Films that contain mercury: electron affinity and mean nearest-neighbour distance

For 10 films that contain mercury, the table gives the electron affinity and mean nearest-neighbour distance. These are calculated values, obtained with r2SCAN in VASP 6.6.1.

```
crystal	crystal structure	film	electron affinity (eV)	mean nearest-neighbour distance (Å)
KHgS(001)	C2/m	21.3 Å	1.9	2.84
Mg4HgTe5(100)	I-4	5.1 Å	3.6	2.70
Zn4HgTe5(11-20)	R3m	8.7 Å	3.6	2.62
Cd2HgTe2Se(11-20)	P3m1	4.5 Å	3.7	2.68
Zn2HgTe3(11-20)	P3m1	6.6 Å	3.7	2.64
MgHgSe2(11-20)	R3m	4.3 Å	3.8	2.53
GaHgSbTe(11-20)	R3m	4.4 Å	3.9	2.64
ZnHgSeS(11-20)	R3m	4.0 Å	3.9	2.36
CdHgTeS(11-20)	R3m	6.7 Å	4.0	2.59
MgHg2Te2S(11-20)	P3m1	8.9 Å	4.2	2.60
```

The largest mean nearest-neighbour distance in the table belongs to KHgS(001), at 2.84 Å. At the other end, ZnHgSeS(11-20) has the smallest mean nearest-neighbour distance, at 2.36 Å. Looking down the table, you will see that a smaller electron affinity mostly comes with a larger mean nearest-neighbour distance, although not in every case. There are exceptions, MgHg2Te2S(11-20) among them. Its mean nearest-neighbour distance (2.60 Å) is larger than that of ZnHgSeS(11-20) (2.36 Å), while its electron affinity (4.2 eV) is larger than that of ZnHgSeS(11-20) (3.9 eV).